### Calculated ionisation energy and minimum direct gap of films that contain sulfur

Listed below are 7 films that contain sulfur together with their ionisation energy and minimum direct gap. These values were obtained from AM05 calculations in SIESTA 5.4.2. The geometries were taken from an earlier relaxation with r2SCAN.

```
crystal             crystal structure    film  ionisation energy (eV)  minimum direct gap (eV)
SrS(001)                    rock salt  14.9 Å                    4.18                      2.5
CdPbTeS(11-20)                    R3m   8.4 Å                    4.83                      1.7
Cd4TeS3(11-20)                   R-3m   3.9 Å                    5.17                      1.3
Cd5SeS4(11-20)                    R3m   8.3 Å                    5.80                      1.8
Zn2Cd3Se2S3(11-20)                R3m   6.1 Å                    5.80                      2.1
Zn3SO2(110)                    Cmc2_1   5.1 Å                    6.17                      2.3
AlGaS3(001)                      C2/m  20.3 Å                    6.25                      1.6
```

Of the crystals in the table, SrS(001) has the largest minimum direct gap, at 2.5 eV, and Cd4TeS3(11-20) has the smallest, at 1.3 eV. Within this set of crystals, the ionisation energy shows no evident dependence on the minimum direct gap.